Distance to the site's neighbours and change in volume per atom of point defects in crystals that contain arsenic

In the table, 10 point defects in crystals that contain arsenic are given with their distance to the site's neighbours and change in volume per atom, which were obtained from MACE-MPA-0 calculations in MACE.

| crystal | crystal structure | defect | mean distance to neighbours (Å) | change in volume (%) |
|---|---|---|---|---|
| Ga4As3P | R3m | Fe-doped, −0.5% biaxial strain in the (0001) plane, cell of 32 atoms | 2.372 | -0.467 |
| Al2AsP | Cm | 25% Te, −3.6% biaxial strain in the (11-20) plane | 2.623 | 1.457 |
| ThSc3As4 | Pm-3m | 25% Sn | 2.881 | 4.281 |
| In2SbAs | P-4m2 | 12.5% Ge, +2% biaxial strain in the (001) plane | 2.686 | 0.037 |
| NaMnAs | P4/nmm | Zn-doped, cell of 24 atoms | 2.579 | 3.420 |
| Al3In2AsP4 | R3m | Mg-doped, cell of 40 atoms | 2.498 | -0.545 |
| Al4As3P | Pmm2 | 25% Pb | 2.757 | 8.646 |
| Al6As5P | Cm | Zn-doped, cell of 36 atoms | 2.474 | 0.796 |
| In3AsP2 | P-3m1 | 8.33% Cd | 2.803 | -0.254 |
| RbSn2AsBr2 | P-6m2 | S-doped, cell of 24 atoms | 3.226 | -0.804 |

The change in volume per atom cannot be told from the distance to the site's neighbours here, since no clear relation between the two is found. Of all crystals in the table, Fe-doped Ga4As3P has the smallest distance to the site's neighbours (2.372 Å) and S-doped RbSn2AsBr2 the largest (3.226 Å). Among the listed crystals, 6 contain phosphorus. Their mean distance to the site's neighbours is 2.588 Å, against 2.843 Å for the others.